The table lists density and c-axis product of resistivity and mean free path for 11 crystals of space group R3m, all calculated at the PBEsol level with VASP.

| crystal | density (g/cm³) | c-axis product of resistivity and mean free path (×10⁻¹⁶ Ω m²) |
|---|---|---|
| Hf2InC | 11.67 | 146.1 |
| NbVC2 | 5.61 | 13.4 |
| ZrHfCN | 10.19 | 10.4 |
| Al2Cu2Pt | 9.15 | 15.6 |
| WMoC | 13.23 | 11.5 |
| TiNbCN | 6.78 | 12.6 |
| WMoSi | 11.51 | 7.3 |
| WMoGe | 12.50 | 17.4 |
| ZrTaCN | 10.81 | 12.8 |
| AlCoCu2 | 7.49 | 12.2 |
| ZrTiCN | 6.25 | 9.1 |

The c-axis product of resistivity and mean free path ranges from 7.3 ×10⁻¹⁶ Ω m² for WMoSi to 146.1 ×10⁻¹⁶ Ω m² for Hf2InC. Here the c-axis product of resistivity and mean free path gives no useful hint about the density.

No steady trend in c-axis product of resistivity and mean free path appears down the group in WMoC 11.5 ×10⁻¹⁶ Ω m², WMoSi 7.3 ×10⁻¹⁶ Ω m², WMoGe 17.4 ×10⁻¹⁶ Ω m². TiNbCN and ZrTaCN have nearly the same c-axis product of resistivity and mean free path (12.6 ×10⁻¹⁶ Ω m² and 12.8 ×10⁻¹⁶ Ω m²) but clearly different densities: 6.78 g/cm³ and 10.81 g/cm³.